HSE06 calculations with VASP were performed for 8 crystals of space group R3m, and the resulting minimum direct gaps are given in the table. The geometries used here were obtained from an earlier relaxation with PBEsol. The values of the mean atomic mass are derived from the composition alone and are not results of the calculations.

\begin{tabular}{lrr}
\hline
crystal & minimum direct gap (eV) & mean atomic mass (u) \\
\hline
AlBN2 & 5.320 & 16.45 \\
TaCu3Se3S & 3.074 & 80.07 \\
AlBP2 & 2.334 & 24.93 \\
InAlN2 & 1.941 & 42.45 \\
AlBAs2 & 1.335 & 46.91 \\
CdPbTeSe & 1.317 & 131.55 \\
Si2Ge3 & 1.301 & 54.81 \\
Sc2PdPtBi2 & 0.197 & 134.90 \\
\hline
\end{tabular}

The largest minimum direct gap is found for AlBN2 (5.320 eV), the smallest for Sc2PdPtBi2 (0.197 eV). As a general tendency, crystals whose mean atomic mass is higher have a smaller minimum direct gap. An exception is provided by TaCu3Se3S and InAlN2: TaCu3Se3S has the higher mean atomic mass (80.07 u against 42.45 u), yet its minimum direct gap is larger (3.074 eV against 1.941 eV). In the series AlBN2 5.320 eV, AlBP2 2.334 eV, AlBAs2 1.335 eV, where a single element is replaced by the next member down its group, the minimum direct gap decreases at every step.